# Table of band gap on the k-point mesh and maximum atomic spin moment for crystals of four elements

Here are 11 crystals of four elements with their band gap on the k-point mesh and maximum atomic spin moment, calculated with r2SCAN using VASP. Relaxation of the structures was done earlier, with PBE+U. Zero stands for any gap under 0.1 eV. Keep in mind that the mean atomic mass comes from the formula, not from the calculations.

```
crystal                gap on the k-point mesh (eV)  mean atomic mass (u)  max. spin moment of an atom (μB)
K2V2O5F2 (C2/c)                                 3.2                 27.10                               0.0
SrV3Mn4O12 (R-3)                                0.0                 32.61                               3.8
Li4Mn3Cr3O12 (F222)                             0.0                 24.57                               3.4
FeB2O4F (P1)                                    1.4                 20.06                               4.2
Co5B3O9F (Cm)                                   1.4                 27.23                               2.7
Nb2FeCoO8 (Cm)                                  0.7                 35.72                               4.1
Cs3ZnFe2F9 (P6_3/mmc)                           0.9                 49.79                               3.7
Li4TaFe3O8 (P2)                                 0.0                 31.51                               4.0
Ca6VCo3O12 (C2)                                 0.4                 30.01                               2.6
VMn6TlO12 (C2/m)                                0.0                 38.85                               3.8
V4Ni3AgO12 (C2/m)                               0.0                 33.99                               1.6
```

The largest maximum atomic spin moment belongs to FeB2O4F (4.2 μB), while K2V2O5F2 has the smallest (0.0 μB). No clear link shows up between the maximum atomic spin moment and the band gap on the k-point mesh in this set. On average, the maximum atomic spin moment is 4.0 μB for the 4 crystals that contain iron and 2.6 μB for the others. Calculations of this kind don't show whether all of these crystals can actually be made, and some of them exist only on paper.